This exercise uses 13 films with (11-20) faces. Their minimum direct gap and mean nearest-neighbour distance come from calculations with r2SCAN in VASP.

```
crystal	crystal structure	film	minimum direct gap (eV)	mean nearest-neighbour distance (Å)
SrAgAs(11-20)	P6_3/mmc	8.9 Å	0.47	2.754
TaSiC2(11-20)	R3m	6.4 Å	0.54	1.884
SrZn2N2(11-20)	P-3m1	3.6 Å	0.67	2.048
Ga4CdSb4S(11-20)	R3m	6.4 Å	0.74	2.561
Al2GaAs3(11-20)	P3m1	6.0 Å	0.80	2.437
ZnHgTeSe(11-20)	P3m1	12.9 Å	0.98	2.528
InAlN2(11-20)	P3m1	8.3 Å	1.11	1.943
SnPbTeSe(11-20)	R3m	4.4 Å	1.51	2.827
Pb2SeS(11-20)	R-3m	8.6 Å	1.61	2.770
AlGa2As3(11-20)	P3m1	8.0 Å	1.78	2.433
CdSe(11-20)	wurtzite	8.6 Å	1.98	2.603
NaYS2(11-20)	R-3m	5.9 Å	2.04	2.682
YAlO3(11-20)	R-3c	10.6 Å	4.75	1.932
```

Is the minimum direct gap related to the mean nearest-neighbour distance here? The table shows no clear link. Of all the crystals, YAlO3(11-20) has the largest minimum direct gap. It is 4.75 eV. At the other end stands SrAgAs(11-20), with 0.47 eV. InAlN2(11-20) and YAlO3(11-20) are almost alike in mean nearest-neighbour distance, with 1.943 Å and 1.932 Å. In minimum direct gap they are clearly apart, with 1.11 eV and 4.75 eV.